### Net spin moment per atom outside the frozen 4f shells and formation energy of crystals that contain yttrium

Below are net spin moment per atom outside the frozen 4f shells and formation energy for 8 crystals that contain yttrium. They come from calculations with PBE, carried out in VASP 6.6.1. The mean atomic masses were worked out from the formulas alone.

```
crystal     structure  net moment per atom, without frozen 4f (μB)  mean atomic mass (u)  formation energy (eV/atom)
ErY3Cr16P4     P6/mmm                                        0.000                  57.9                      -0.126
SmYFe8B2       P6/mmm                                        1.274                  59.0                      -0.211
NdYAl2Fe2        Amm2                                        0.000                  66.5                      -0.227
PrY7MnIn3      P6_3mc                                        0.105                  96.9                      -0.273
HoY2Mn8Ge6       Fmmm                                        0.958                  71.6                      -0.279
TmYFe4Ge4      P4/mmm                                        0.000                  77.2                      -0.452
SmYMn4Ge4      P4/mmm                                        0.000                  75.0                      -0.477
Tm3YGa6Co2   P6_3/mmc                                        0.035                  94.3                      -0.588
```

On the whole, the formation energy falls as the mean atomic mass rises: where the mean atomic mass is higher, the formation energy is mostly lower. For PrY7MnIn3 and SmYMn4Ge4 the order is different: PrY7MnIn3 has the higher mean atomic mass (96.9 u versus 75.0 u), while its formation energy (-0.273 eV/atom) is higher than that of SmYMn4Ge4 (-0.477 eV/atom). The formation energy is highest for ErY3Cr16P4, with -0.126 eV/atom, and lowest for Tm3YGa6Co2, with -0.588 eV/atom.